Crystals of three elements: longitudinal speed of sound and density

All values in the table below are results of calculations with PET-OMat-S in UPET. They give the longitudinal speed of sound and density of 17 crystals of three elements.

| crystal | structure | longitudinal speed of sound (km/s) | density (g/cm³) |
|---|---|---|---|
| Tl2SiF6 | Fm-3m | 2.176 | 5.655 |
| Cu3SbTe4 | Pmm2 | 3.165 | 5.982 |
| PdReS4 | Imma | 3.384 | 5.843 |
| Ca3LaIn4 | I-4m2 | 3.594 | 5.047 |
| Ni3Sn2Sb2 | Cm | 4.256 | 8.440 |
| CaAlIn | P-4m2 | 4.329 | 4.087 |
| Cu2NCl | C2 | 4.347 | 4.940 |
| HfIrSi2 | Pmma | 4.609 | 11.073 |
| Ir2SiGe | P2_1/m | 4.697 | 13.148 |
| NiPt2Ru | P4/mmm | 4.771 | 15.974 |
| MgNi2Sn | Heusler | 4.860 | 7.381 |
| Al2Ni3Pt3 | Fmmm | 4.921 | 12.765 |
| Si6GeSn5 | P31m | 4.924 | 4.306 |
| AlCoCu2 | R-3m | 5.308 | 7.136 |
| TaVC | P3m1 | 5.653 | 10.809 |
| Sc7GaN8 | P2/m | 9.021 | 4.541 |
| VCr3C4 | Pmmm | 9.153 | 6.175 |

With respect to the longitudinal speed of sound, the extremes are VCr3C4 at 9.153 km/s and Tl2SiF6 at 2.176 km/s. No systematic dependence of the longitudinal speed of sound on the density can be discerned among the crystals listed.